Using r2SCAN as implemented in VASP, we computed the mean nearest-neighbour distance and density of 10 crystals that contain tungsten, and the table shows them side by side. No calculation is behind the mean atomic mass. The formula of each crystal determines it.

| crystal | structure | mean nearest-neighbour distance (Å) | mean atomic mass (u) | density (g/cm³) |
|---|---|---|---|---|
| W2Mo4Si3 | C2 | 2.416 | 92.86 | 8.74 |
| VW2CN2 | Amm2 | 2.145 | 76.44 | 12.94 |
| Ta4WC5 | R-3m | 2.218 | 96.77 | 14.63 |
| WSiGe | Cmmm | 2.623 | 94.85 | 11.06 |
| ZrWO4 | Pc | 2.051 | 56.51 | 8.44 |
| WMo3N4 | P-6m2 | 2.164 | 65.96 | 10.78 |
| NbCo4W | P-6m2 | 2.455 | 85.41 | 11.77 |
| Hf2TiWO8 | Pmmm | 2.023 | 59.72 | 8.42 |
| Hf2WMo3N6 | P3m1 | 2.201 | 76.06 | 11.94 |
| Ba2WMoO8 | I-4 | 1.945 | 56.87 | 5.62 |

Sorting the table by mean atomic mass reveals a broad trend: crystals with a higher mean atomic mass mostly have a larger mean nearest-neighbour distance too. One pair that goes against it is Ta4WC5 and NbCo4W. Although Ta4WC5 has the higher mean atomic mass, 96.77 u compared with 85.41 u, its mean nearest-neighbour distance of 2.218 Å is smaller than the 2.455 Å of NbCo4W. Across the table, mean nearest-neighbour distances run from 1.945 Å for Ba2WMoO8 to 2.623 Å for WSiGe.